### Computed density of states near the Fermi level, volume per atom and density for crystals of space group Cmcm

For each of 6 crystals of space group Cmcm, the table gives the density of states near the Fermi level, volume per atom and density, computed with revTPSS using the VASP code.

<table>
<tr><th>crystal</th><th>DOS within 0.2 eV of the Fermi level (states/eV per atom)</th><th>volume per atom (Å³)</th><th>density (g/cm³)</th></tr>
<tr><td>AlSb</td><td>0.310</td><td>22.78</td><td>5.42</td></tr>
<tr><td>SrSi</td><td>0.394</td><td>27.45</td><td>3.50</td></tr>
<tr><td>MoB</td><td>0.446</td><td>10.26</td><td>8.64</td></tr>
<tr><td>CaSi</td><td>0.453</td><td>23.52</td><td>2.41</td></tr>
<tr><td>Zr3AlN</td><td>0.586</td><td>17.31</td><td>6.04</td></tr>
<tr><td>Zr3BiN</td><td>0.600</td><td>18.68</td><td>8.83</td></tr>
</table>

- Of all the crystals here, SrSi has the largest volume per atom, at 27.45 Å³, and MoB the smallest volume per atom, at 10.26 Å³.
- As a loose trend, the density is lower in those crystals whose volume per atom is larger.
- The trend is not without exceptions. The volume per atom of SrSi is larger than that of CaSi, 27.45 Å³ compared with 23.52 Å³, but the density of SrSi is higher: 3.50 g/cm³ against 2.41 g/cm³.
- The mean atomic mass explains why SrSi beats CaSi on density despite its larger volume per atom. At 57.9 u against 34.1 u, the heavier atoms more than make up for the room they occupy.